## Band gaps of crystals that contain gallium

This table covers band gaps for 15 crystals that contain gallium. The numbers come from calculations. They were run in PySCF with HSE06. The geometries were not relaxed in this step. They had been relaxed with PBE before. The mean atomic mass is known from the formula alone. The calculations do not produce it.

```
crystal,structure,band gap (eV),mean atomic mass (u)
GaInAs2,P-4m2,0.00,83.6
GaInSb2,P3m1,0.00,107.0
Ga3SbAs2,P3m1,0.00,80.1
GaInAsP,P3m1,0.31,72.6
AlGaIn2Sb4,P-4m2,0.38,101.7
Ga2BAs3,P3m1,0.47,62.5
AlGa3Sb4,P-43m,0.61,90.4
AlGaIn2As4,P-4m2,0.67,78.3
GaInCu2O4,P-3m1,1.18,47.0
Ga3AsP2,P3m1,1.68,57.7
LiGaC,P6_3/mmc,1.69,29.6
GaAl3As4,P-43m,1.70,56.3
AlGaInN3,P3m1,1.71,42.3
AlGaIn2P4,P-4m2,1.89,56.3
ScGaN2,P3m1,3.11,35.7
```

Here the band gap drops steadily: AlGaIn2P4 1.89 eV, AlGaIn2As4 0.67 eV, AlGaIn2Sb4 0.38 eV. The only change is one element, going down its group. The mean atomic mass tends to go against the band gap. Crystals whose band gap is larger mostly have a mean atomic mass that is lower. AlGaIn2Sb4 and Ga3SbAs2 break this trend. AlGaIn2Sb4 has the larger band gap of the two, 0.38 eV against 0.00 eV. Yet its mean atomic mass is higher: 101.7 u against 80.1 u. Averages help here. The 4 crystals that contain antimony reach a mean band gap of 0.25 eV. The rest give a mean of 1.31 eV.